Data set of elastic constant C13 and isotopically pure lattice thermal conductivity at 300 K for crystals of space group P3m1

Each row of the table is one of 9 crystals of space group P3m1, and the columns give the elastic constant C13 and isotopically pure lattice thermal conductivity at 300 K. All values come from calculations with PBEsol, run in VASP 6.6.1.

| crystal | C13 (GPa) | lattice thermal conductivity at 300 K, single isotopes (W/(m K)) |
|---|---|---|
| Ga3InSb2As2 | 27 | 14.62 |
| Cd2HgSe3 | 37 | 2.30 |
| Al3Ga3AsP5 | 39 | 38.58 |
| MgZn2SeS2 | 42 | 13.58 |
| AlGa2P3 | 42 | 51.34 |
| ScAlGaN3 | 94 | 10.08 |
| YScInN3 | 99 | 8.70 |
| MgZnO2 | 101 | 45.00 |
| LuYO3 | 106 | 4.88 |

The elastic constant C13 does not follow the isotopically pure lattice thermal conductivity at 300 K in any clear way here. Of all crystals in the table, LuYO3 has the highest elastic constant C13 (106 GPa) and Ga3InSb2As2 the lowest (27 GPa).